This table collects calculated values for 12 crystals that contain phosphorus. The properties shown are shear modulus, formation energy and maximum zone-centre phonon frequency without LO shift, and every value comes from PET-OMat-S calculations in UPET 0.3.1.

```
crystal,shear modulus (GPa),formation energy (eV/atom),"max. phonon at Γ, no LO shift (cm⁻¹)"
Y5P2N3 (R-3m),77,-1.60,470
Al2PN (Pmn2_1),62,-0.78,613
ScCo3Rh3P4 (Pm),55,-0.82,469
Ga4In2As3P3 (P3m1),34,-0.28,343
BaSrIn4P4 (P-3m1),33,-0.60,272
InP (wurtzite),31,-0.23,312
CdCuGe2P4 (I-4),30,-0.06,354
BaCd2P2 (P-3m1),30,-0.59,245
Al5In3Sb4P2N2 (Cm),22,-0.16,567
InHgPSe (R3m),22,-0.22,285
ZnPtP2 (R3m),10,-0.16,329
ZnRhP2 (R3m),5,-0.16,354
```

In this table, a higher formation energy mostly comes with a lower shear modulus. We should read this as a tendency, since not every pair of crystals follows it. We can see an exception when we compare CdCuGe2P4 with Al5In3Sb4P2N2. CdCuGe2P4 has the higher formation energy (-0.06 eV/atom against -0.16 eV/atom), and yet its shear modulus of 30 GPa is higher than the 22 GPa of Al5In3Sb4P2N2. Among these crystals, the shear modulus is highest for Y5P2N3, where it reaches 77 GPa. It is lowest for ZnRhP2, at 5 GPa. The 3 crystals that contain nitrogen have a mean shear modulus of 54 GPa, while the rest have a mean of 28 GPa.